For 11 crystals of the CsCl type, the table shows the maximum zone-centre phonon frequency without LO shift and product of resistivity and mean free path. These were obtained from PBE calculations in VASP.

```
crystal,"max. phonon at Γ, no LO shift (cm⁻¹)",resistivity × mean free path (×10⁻¹⁶ Ω m²)
BaCd,81.1,16.4
SrTl,85.1,13.9
YAu,95.6,12.4
InRh,165.7,12.2
MgAu,189.3,8.9
MgAg,195.3,9.3
GaRu,209.8,5.8
TiRu,219.8,15.4
TiMo,238.7,3.7
NbMo,248.9,6.5
MnAl,334.8,8.5
```

The table shows an inverse link. A higher maximum zone-centre phonon frequency without LO shift mostly comes with a smaller product of resistivity and mean free path. Compare TiRu with InRh. The maximum zone-centre phonon frequency without LO shift is higher for TiRu (219.8 cm⁻¹) than for InRh (165.7 cm⁻¹). Still, the product of resistivity and mean free path of TiRu is larger, at 15.4 ×10⁻¹⁶ Ω m² against 12.2 ×10⁻¹⁶ Ω m². The maximum zone-centre phonon frequency without LO shift is highest for MnAl, with 334.8 cm⁻¹. It is lowest for BaCd, with 81.1 cm⁻¹.